Calculated values of densities of states near the Fermi level follow for 8 crystals of space group P3m1 that contain nitrogen. Method: LDA. Program: ABINIT. The structures used here were relaxed in advance at the PBE level. Mean atomic mass is taken from the formula rather than calculated.

| crystal | mean atomic mass (u) | DOS within 0.2 eV of the Fermi level (states/eV per atom) |
|---|---|---|
| Ni2BrN | 52.82 | 1.01 |
| TiMoCN | 42.46 | 0.89 |
| Al2GaSbN4 | 37.68 | 0.42 |
| TaNbCN | 74.97 | 0.41 |
| Ta2NbCN2 | 82.47 | 0.41 |
| NbMoN2 | 54.22 | 0.34 |
| NbW2CN2 | 83.44 | 0.33 |
| TaMoN2 | 76.23 | 0.33 |

Mean density of states near the Fermi level: 0.37 states/eV per atom for the 4 crystals that contain niobium, 0.66 states/eV per atom for the rest. Broadly, as the density of states near the Fermi level rises here, the mean atomic mass falls. Not every pair follows the tendency. Ni2BrN has a higher density of states near the Fermi level than Al2GaSbN4 (1.01 states/eV per atom and 0.42 states/eV per atom), but its mean atomic mass is higher (52.82 u and 37.68 u).